Calculated Fermi velocity and formation energy for crystals that contain gallium

The table lists the Fermi velocity and formation energy of 8 crystals that contain gallium, all calculated with PBEsol in VASP.

```
crystal,structure,mean Fermi velocity (×10⁵ m/s),formation energy (eV/atom)
Ga2SbN,P3m1,6.17,-0.114
GaCu3,Pmmm,9.91,-0.073
GaMoAs,I4mm,3.61,-0.258
Ga2TeSe,R-3m,9.62,-0.291
GaIr2As,P-6m2,7.71,-0.194
Ga2SbBr,R-3m,6.05,-0.177
Ga3Au,Amm2,10.47,-0.063
Ga2Ag,I4/mmm,10.86,0.013
```

The Fermi velocity spans from GaMoAs, at 3.61 ×10⁵ m/s, to Ga2Ag, at 10.86 ×10⁵ m/s. A higher formation energy usually comes with a higher Fermi velocity here, with some exceptions. Ga2SbBr breaks this: its formation energy is higher than that of Ga2TeSe, −0.177 eV/atom against −0.291 eV/atom, yet its Fermi velocity is lower, 6.05 ×10⁵ m/s against 9.62 ×10⁵ m/s.